# A look at volume per atom and maximum zone-centre phonon frequency without LO shift across crystals that contain silicon

Below you'll find the volume per atom and maximum zone-centre phonon frequency without LO shift of 17 crystals that contain silicon. Everything was calculated in tblite at the GFN1-xTB level. The mean atomic mass is fixed by the formula alone and isn't an output of the calculations.

\begin{tabular}{lrrrr}
\hline
crystal & structure & volume per atom (Å³) & mean atomic mass (u) & max. phonon at Γ, no LO shift (cm⁻¹) \\
\hline
Si5Sn2Pb & Cm & 25.750 & 73 & 437 \\
Si4Sn & R3m & 23.686 & 46 & 466 \\
Si7Sn3 & R3m & 24.968 & 55 & 459 \\
SiGe5Sn4 & Imm2 & 27.214 & 87 & 334 \\
SiGe & P-3m1 & 23.086 & 50 & 436 \\
NbSi4Ge6Sn & C222 & 23.272 & 63 & 351 \\
NbSi3C4 & P3m1 & 11.932 & 28 & 798 \\
Si5Ge5Sn2 & Pm & 24.510 & 62 & 412 \\
LiHgSi12 & P6/mmm & 31.682 & 39 & 542 \\
Si3PbC4 & P3m1 & 12.610 & 42 & 858 \\
Si3Ge & P2/m & 22.564 & 39 & 443 \\
Si3Ge4Sn & P-4m2 & 24.184 & 62 & 343 \\
Si4GeSn & P3m1 & 23.863 & 51 & 427 \\
SiGe3 & P6\_3mc & 23.710 & 61 & 323 \\
Si4GeSn & Imm2 & 23.853 & 51 & 459 \\
SiC & Pmma & 11.561 & 20 & 1036 \\
Si6SnC9 & P3m1 & 10.816 & 25 & 1195 \\
\hline
\end{tabular}

Maximum zone-centre phonon frequency without LO shift and mean atomic mass mostly pull in opposite directions in this table. One exception is Si5Sn2Pb against SiGe3: Si5Sn2Pb has the higher maximum zone-centre phonon frequency without LO shift (437 cm⁻¹ versus 323 cm⁻¹), but its mean atomic mass is higher, 73 u versus 61 u. There's a further exception with SiGe and Si7Sn3. The maximum zone-centre phonon frequency without LO shift of Si7Sn3 (459 cm⁻¹) is higher than that of SiGe (436 cm⁻¹), and yet the mean atomic mass of Si7Sn3, 55 u, is higher than that of SiGe, 50 u.